**Crystals of space group Pm that contain germanium: formation energy, density of states near the Fermi level and volume per atom**

For 7 crystals of space group Pm that contain germanium, formation energy, density of states near the Fermi level and volume per atom were calculated with PBEsol in VASP 6.6.1, and the table gives the results.

| crystal | formation energy (eV/atom) | DOS within 0.2 eV of the Fermi level (states/eV per atom) | volume per atom (Å³) |
|---|---|---|---|
| CoRu3Si3Ge | -0.5052 | 0.581 | 13.165 |
| PdPt3Si3Ge | -0.6584 | 0.249 | 15.125 |
| CoPt3Si2Ge2 | -0.5941 | 0.292 | 14.588 |
| CoNi2PdGe4 | -0.3775 | 0.326 | 13.679 |
| NiPd3Pt2Ge3 | -0.4901 | 0.236 | 14.405 |
| CoNi3SiGe3 | -0.4257 | 0.297 | 12.668 |
| CoPtSiGe | -0.5723 | 0.259 | 13.695 |

- The density of states near the Fermi level is highest for CoRu3Si3Ge and lowest for NiPd3Pt2Ge3.
- Volume per atom and density of states near the Fermi level tend to move in opposite directions in this table.
- The tendency fails for CoRu3Si3Ge and CoNi3SiGe3: volume per atom 13.165 Å³ against 12.668 Å³, density of states near the Fermi level 0.581 states/eV per atom against 0.297 states/eV per atom. The crystal with the larger volume per atom, CoRu3Si3Ge, has the higher density of states near the Fermi level.
- The density of states near the Fermi level averages 0.259 states/eV per atom among the 4 crystals that contain platinum and 0.401 states/eV per atom among the rest.